For 12 point defects in crystals that contain aluminium, the maximum shift of a host atom and outward shift of the neighbours given below were calculated with PBE+D3(BJ) using VASP 6.6.1.

```
crystal,crystal structure,defect,max. shift of a host atom (Å),mean outward shift of neighbours (Å)
MgAl2SiO6,P-3m1,"Mg-on-Si antisite, cell of 40 atoms",0.17,0.2
AlAs,wurtzite,"As-on-Al antisite, cell of 36 atoms",0.14,0.1
AlHO2,Cmc2_1,"H vacancy, +0.8% biaxial strain in the (010) plane, cell of 31 atoms",0.14,0.1
Al2SeS,R3m,"Se-on-S antisite, cell of 28 atoms",0.07,0.1
ZnAl2SiO6,P-3m1,"Zn vacancy, cell of 39 atoms",0.08,0.0
AlSbSe3,P3m1,"Al vacancy, cell of 34 atoms",0.20,0.0
Al2GaB3P3N3,P-62m,"Al-on-B antisite (site 2 of 2), cell of 36 atoms",0.93,-0.1
AlPd4RuI2,I4/mmm,"Ru vacancy, cell of 31 atoms",0.20,-0.1
Al3SbAs2,P3m1,"Al vacancy (next to 4 As), cell of 23 atoms",0.24,-0.2
Al4TeSeS2,P3m1,"Al vacancy (site 1 of 4), cell of 31 atoms",0.90,-0.4
Al2TeSe,R3m,"Te vacancy, cell of 27 atoms",0.52,-0.4
Al3Ga5Se6S2,P3m1,"Al vacancy (site 2 of 3), cell of 47 atoms",1.26,-0.7
```

The maximum shift of a host atom is largest for the Al vacancy in Al3Ga5Se6S2, with 1.26 Å, and smallest for the Se-on-S antisite in Al2SeS, with 0.07 Å. On the whole, the outward shift of the neighbours falls as the maximum shift of a host atom rises, though the trend admits exceptions. The Mg-on-Si antisite in MgAl2SiO6 has a larger maximum shift of a host atom than the Zn vacancy in ZnAl2SiO6 (0.17 Å against 0.08 Å), yet its outward shift of the neighbours is larger, at 0.2 Å against 0.0 Å. The mean maximum shift of a host atom is 0.74 Å for the 3 crystals that contain sulfur and 0.29 Å for all other crystals in the table.